Set out below are the formation energy, volume per atom, band gap and density of 7 crystals that contain chlorine. Every value was calculated with VASP, using r2SCAN+rVV10. Calculations of this kind do not reveal whether all of these crystals can actually be made, and some of them exist only on paper.

```json
[
  {"crystal": "SCl6", "structure": "Im-3m", "formation energy (eV/atom)": -0.07, "volume per atom (Å³)": 25.3, "band gap (eV)": 0.000, "density (g/cm³)": 2.293},
  {"crystal": "MoCl6", "structure": "Im-3m", "formation energy (eV/atom)": -0.92, "volume per atom (Å³)": 33.9, "band gap (eV)": 1.493, "density (g/cm³)": 2.161},
  {"crystal": "Zn3Bi2S2Cl8", "structure": "C2/m", "formation energy (eV/atom)": -1.10, "volume per atom (Å³)": 23.6, "band gap (eV)": 3.001, "density (g/cm³)": 4.513},
  {"crystal": "SnCl2", "structure": "fluorite", "formation energy (eV/atom)": -1.13, "volume per atom (Å³)": 27.0, "band gap (eV)": 2.919, "density (g/cm³)": 3.888},
  {"crystal": "CdCl2", "structure": "R-3m", "formation energy (eV/atom)": -1.40, "volume per atom (Å³)": 24.6, "band gap (eV)": 4.055, "density (g/cm³)": 4.117},
  {"crystal": "Mg3Bi2S2Cl8", "structure": "C2/m", "formation energy (eV/atom)": -1.42, "volume per atom (Å³)": 24.2, "band gap (eV)": 2.227, "density (g/cm³)": 3.830},
  {"crystal": "Cs2CaH2Cl2", "structure": "P4/mmm", "formation energy (eV/atom)": -1.49, "volume per atom (Å³)": 30.8, "band gap (eV)": 4.223, "density (g/cm³)": 2.919}
]
```

There is a general tendency for the density to be lower in those crystals whose volume per atom is larger. The tendency does not hold for SnCl2 and SCl6. Although the volume per atom of SnCl2 is larger (27.0 Å³ as against 25.3 Å³), its density of 3.888 g/cm³ is higher than the 2.293 g/cm³ of SCl6. Although its atoms occupy more room, SnCl2 is denser than SCl6. This follows entirely from the mean atomic mass, which is 63 u for SnCl2 but only 35 u for SCl6. Of the crystals in the table, MoCl6 has the largest volume per atom, at 33.9 Å³, and Zn3Bi2S2Cl8 the smallest, at 23.6 Å³.